**Overview of band gap and ionisation energy in films with (11-20) faces**

The band gap and ionisation energy shown here for 8 films with (11-20) faces come from PBEsol calculations run in VASP 6.6.1. The crystal structures had been relaxed with PBE before these calculations.

```
crystal,crystal structure,film,band gap (eV),ionisation energy (eV)
Si6SnC(11-20),R3m,3.8 Å,0.2,4.708
Al2CS(11-20),R-3m,6.4 Å,0.4,4.731
Ge3C(11-20),R3m,3.7 Å,0.5,4.639
InAlSb2(11-20),P3m1,6.8 Å,0.5,4.994
Al2GaIn2P5(11-20),R3m,6.0 Å,0.6,5.495
CdPbTeS(11-20),R3m,4.3 Å,2.1,5.320
KBrO3(11-20),R3m,18.1 Å,4.1,6.414
Li2HfF6(11-20),P-31m,10.1 Å,4.7,7.601
```

The table shows a tendency for a larger band gap to go along with a higher ionisation energy. Compared with Al2CS(11-20), Ge3C(11-20) has the larger band gap (0.5 eV against 0.4 eV), yet its ionisation energy, at 4.639 eV against 4.731 eV, is lower. Ionisation energy averages 4.693 eV among the 3 crystals that contain carbon and 5.965 eV among the others.